Single layers that contain selenium: computed electron affinity, minimum direct gap, ionisation energy and energy above the bulk

PBE+D3(BJ) calculations with GPAW were performed for 11 single layers that contain selenium, and the resulting electron affinity, minimum direct gap, ionisation energy and energy above the bulk are given in the table.

```
crystal      electron affinity (eV)  minimum direct gap (eV)  ionisation energy (eV)  energy above the bulk (J/m²)
ZrSn2Se6                       5.54                      0.8                    5.82                          0.37
HfSnSe4                        5.15                      1.0                    5.76                          0.38
Hf2SeS3                        5.13                      0.9                    5.97                          0.39
Re3Te2Se2Br                    5.03                      0.9                    5.76                          0.41
Bi2Se3                         4.98                      1.3                    5.91                          0.41
InSb2Se4Br                     4.39                      1.4                    5.59                          0.47
PtSe2                          4.32                      1.5                    5.64                          0.66
BiSb5Te6Se3                    4.27                      0.9                    4.95                          0.44
In3TeSeS                       4.26                      1.6                    5.81                          0.28
Mo3Se2S4                       3.98                      1.7                    5.65                          0.53
GeAsSe                         3.74                      1.9                    5.65                          0.36
```

The electron affinities range from 3.74 eV for GeAsSe to 5.54 eV for ZrSn2Se6. A larger minimum direct gap is generally accompanied by a smaller electron affinity, although the trend is not strict. One counterexample is found in Bi2Se3, whose minimum direct gap is larger than that of BiSb5Te6Se3 (1.3 eV against 0.9 eV) while its electron affinity is larger (4.98 eV against 4.27 eV). A similar exception is presented by HfSnSe4 and Re3Te2Se2Br. For HfSnSe4, a larger minimum direct gap was calculated (1.0 eV, compared with 0.9 eV for Re3Te2Se2Br), but the electron affinity obtained for HfSnSe4 (5.15 eV) is larger than that of Re3Te2Se2Br, which amounts to 5.03 eV.